Calculated formation energy and band gap, crystals that contain beryllium

The following table holds formation energy and band gap of 9 crystals that contain beryllium, as computed with PBEsol in SIESTA 5.4.2. We take the mean atomic mass from the formula, not from the calculations. With PBEsol, calculated band gaps usually fall below measured values. These results do not settle whether all the crystals can be made. A few of them exist only on paper.

| crystal | structure | formation energy (eV/atom) | mean atomic mass (u) | band gap (eV) |
|---|---|---|---|---|
| TiBeB | P-6m2 | −0.61 | 23 | 0.0 |
| VMnBe | Ama2 | −0.20 | 38 | 0.0 |
| Be4CdTe4S | Imm2 | −0.33 | 69 | 2.3 |
| NaBeAs | P6_3/mmc | −0.37 | 36 | 1.3 |
| LiBeAs | P6_3/mmc | −0.41 | 30 | 1.3 |
| BeInAs | P6_3/mmc | 0.06 | 66 | 0.0 |
| Be2HgTe2Se | Imm2 | −0.23 | 92 | 1.2 |
| BeCdTeSe | P3m1 | −0.24 | 82 | 0.5 |
| Be2Ru | P6_3/mmc | −0.36 | 40 | 0.0 |

The table shows the mean atomic mass mostly following the formation energy: higher formation energy, higher mean atomic mass. Compare VMnBe with Be4CdTe4S: the formation energy of VMnBe is higher (−0.20 eV/atom against −0.33 eV/atom), and still its mean atomic mass is lower, at 38 u against 69 u. For the formation energy, BeInAs leads the table with 0.06 eV/atom, and TiBeB comes last with −0.61 eV/atom.